Here are 8 crystals of space group C222. The columns show density and lattice parameter c. These are calculated values. The method is rev-vdW-DF2, and the program is CP2K. The atomic mass column needs no calculation. The formula fixes it.

<table>
<tr><th>crystal</th><th>density (g/cm³)</th><th>c (Å)</th><th>mean atomic mass (u)</th></tr>
<tr><td>TiSi2O6</td><td>2.34</td><td>5.83</td><td>22.23</td></tr>
<tr><td>Al4GaInAs6</td><td>4.19</td><td>5.81</td><td>61.83</td></tr>
<tr><td>In3As2P</td><td>5.09</td><td>6.12</td><td>87.55</td></tr>
<tr><td>Zr2HfTiO8</td><td>5.45</td><td>5.60</td><td>44.73</td></tr>
<tr><td>AlGaIn4Bi4P2</td><td>6.10</td><td>6.39</td><td>121.15</td></tr>
<tr><td>Hf3Si2Ge4</td><td>9.29</td><td>7.02</td><td>98.02</td></tr>
<tr><td>Hf2TaSi2Ge4</td><td>9.66</td><td>6.94</td><td>98.29</td></tr>
<tr><td>Ta3Si2Ge4</td><td>10.30</td><td>6.74</td><td>98.84</td></tr>
</table>

Among these crystals, Hf3Si2Ge4 has the largest lattice parameter c. Zr2HfTiO8 has the smallest one. The density and the lattice parameter c tend to rise together. A higher density usually comes with a larger lattice parameter c. Some crystals may not follow. Zr2HfTiO8 and TiSi2O6 break this trend. Zr2HfTiO8 has the higher density of the two, 5.45 g/cm³ against 2.34 g/cm³. Yet its lattice parameter c is smaller: 5.60 Å against 5.83 Å. Ta3Si2Ge4 and Hf3Si2Ge4 break the tendency too. Ta3Si2Ge4 has the higher density, with 10.30 g/cm³ against 9.29 g/cm³. Yet its lattice parameter c is smaller. It is 6.74 Å, against 7.02 Å for Hf3Si2Ge4. Group the crystals by whether they contain germanium. The 3 that do average 6.90 Å in lattice parameter c. The others average 5.95 Å.